Listed below are 14 crystals that contain sodium, each with its effective electron mass, formation energy and band gap as calculated with r2SCAN in VASP.

```
crystal,structure,electron mass (mₑ),formation energy (eV/atom),band gap (eV)
RbNaF2,P4/mmm,0.55,-2.762,5.53
Na2CdSiO4,C222_1,0.45,-2.242,2.99
Na2MgC2O6,R-3,1.22,-2.076,5.21
NaLaCo4O8,F-43m,1.17,-1.749,1.67
Na2TeO3,P-3,1.09,-1.634,3.63
Na3SrYSe4,P-43m,0.40,-1.493,2.98
Na2O,antifluorite,0.37,-1.406,2.68
Na3YZnSe4,P-43m,0.71,-1.175,2.06
NaLiSe2,P3m1,0.32,-0.990,0.68
Na3AsSe4,I-43m,0.49,-0.852,0.92
NaTlS2,R-3m,0.41,-0.690,1.04
NaAgSe,P4/nmm,0.14,-0.666,0.75
NaMgBi,P4/nmm,0.07,-0.534,0.77
K5NaSb2,P3m1,0.15,-0.531,0.74
```

In general, a larger effective electron mass goes with a lower formation energy, though not in every case. One exception is NaLaCo4O8: its effective electron mass is larger than that of RbNaF2 (1.17 mₑ against 0.55 mₑ), yet its formation energy, -1.749 eV/atom, is higher than that of RbNaF2, -2.762 eV/atom. Among the 5 crystals that contain oxygen, the mean effective electron mass is 0.86 mₑ, compared with 0.36 mₑ for the remaining ones.